We calculated the ionisation energy, electron affinity and band gap of 9 sheets that contain tin with r2SCAN, using VASP, and collected the results in the table below. Before these calculations, all structures were relaxed with PBE+D3(BJ).

```
crystal,form,ionisation energy (eV),electron affinity (eV),band gap (eV)
SnO,4 layers,4.33,3.9,0.4
SnSe2,2 layers,6.26,5.3,0.9
SnS2,"parallel, S over Sn",7.05,5.4,1.7
GeSn2Se6,2 layers,6.11,5.5,0.6
GeSnS4,single layer,6.79,5.5,1.3
HfSn2S6,2 layers,6.90,5.6,1.3
Hf2TiSnS8,single layer,6.66,5.7,1.0
TiSn2S6,2 layers,6.71,5.9,0.8
ZrSnS4,single layer,6.86,6.3,0.6
```

The band gap and the ionisation energy mostly move together here. A crystal with a larger band gap usually also has a higher ionisation energy. The trend does not hold for Hf2TiSnS8 and ZrSnS4. The band gap is 1.0 eV for Hf2TiSnS8 and 0.6 eV for ZrSnS4, while the ionisation energy is 6.66 eV for Hf2TiSnS8, which is lower than the 6.86 eV of ZrSnS4.